On the bulk modulus, effective hole mass and Debye temperature of crystals that contain oxygen

The table lists the bulk modulus, effective hole mass and Debye temperature of 11 crystals that contain oxygen, calculated with PBEsol in VASP 6.6.1.

```
crystal             bulk modulus (GPa)  hole mass (mₑ)  elastic Debye temperature (K)
Al2O3 (R-3c)                     243.8            1.22                         1008.3
Al2Ga2SiO8 (C2/m)                182.0            3.30                          727.9
SrHfAl2O6 (P4/mmm)               206.8            0.81                          690.4
LaSc2AlO6 (R3)                   175.6            2.07                          613.3
HfTiO4 (I4_1md)                  223.4            2.17                          569.7
HfSiSn2O8 (Immm)                 209.8            1.61                          542.6
GeSn3O8 (Immm)                   195.7            1.37                          539.6
Sr3VO4 (Pm-3m)                   107.4            3.81                          478.3
BaLaAlO4 (I4mm)                  147.3            1.20                          463.9
MgMoO4 (Cmcm)                     61.9            1.35                          453.5
CaPbO2 (Pmma)                     65.2            0.32                          219.9
```

The bulk modulus ranges from 61.9 GPa for MgMoO4 to 243.8 GPa for Al2O3. The Debye temperature and the bulk modulus mostly rise together: crystals with a higher Debye temperature usually show a higher bulk modulus. Compare Al2Ga2SiO8 and HfTiO4: the first has the higher Debye temperature, 727.9 K against 569.7 K, but its bulk modulus is lower, 182.0 GPa against 223.4 GPa.